Crystals that contain nitrogen and their calculated density and volume per atom

We calculated the density and volume per atom of 13 crystals that contain nitrogen with r2SCAN+D4 as implemented in VASP, and the table that follows reports the values obtained. The column giving the mean atomic mass is determined by the formula of each crystal rather than by the calculations.

```
crystal           density (g/cm³)  mean atomic mass (u)  volume per atom (Å³)
NdN (rock salt)              7.93                    79                 16.56
TaN (P-62m)                 14.25                    97                 11.36
Ta2N (CdI2 type)            15.60                   125                 13.34
CrN (WC type)                6.90                    33                  7.94
TaN (rock salt)             15.24                    97                 10.62
TcN2 (fluorite)              7.38                    42                  9.37
BN (Fmm2)                    2.29                    12                  8.99
BN (P6_3/mmc)                2.31                    12                  8.91
TiN (rock salt)              5.44                    31                  9.45
AlN (rock salt)              4.18                    20                  8.14
HfN (rock salt)             14.01                    96                 11.41
ZnSn2N2 (P-4m2)              6.36                    66                 17.27
TaN (P6/mmm)                14.06                    97                 11.51
```

At the upper end of the density values stands Ta2N with 15.60 g/cm³, and at the lower end stands BN (Fmm2) with 2.29 g/cm³. The density and the mean atomic mass broadly rise together: crystals whose density is higher usually also have a higher mean atomic mass. One pair that departs from this trend is CrN and ZnSn2N2. Although the density of CrN is higher (6.90 g/cm³ compared with 6.36 g/cm³), its mean atomic mass of 33 u is lower than the 66 u found for ZnSn2N2. The lower density of ZnSn2N2 compared with CrN comes despite its heavier atoms. It follows from the volume per atom, which is 17.27 Å³ for ZnSn2N2 and only 7.94 Å³ for CrN, and since density is mass over volume per atom, this is the whole explanation. For the 4 crystals that contain tantalum, the mean density is 14.79 g/cm³, and for all other crystals in the table it is 6.31 g/cm³.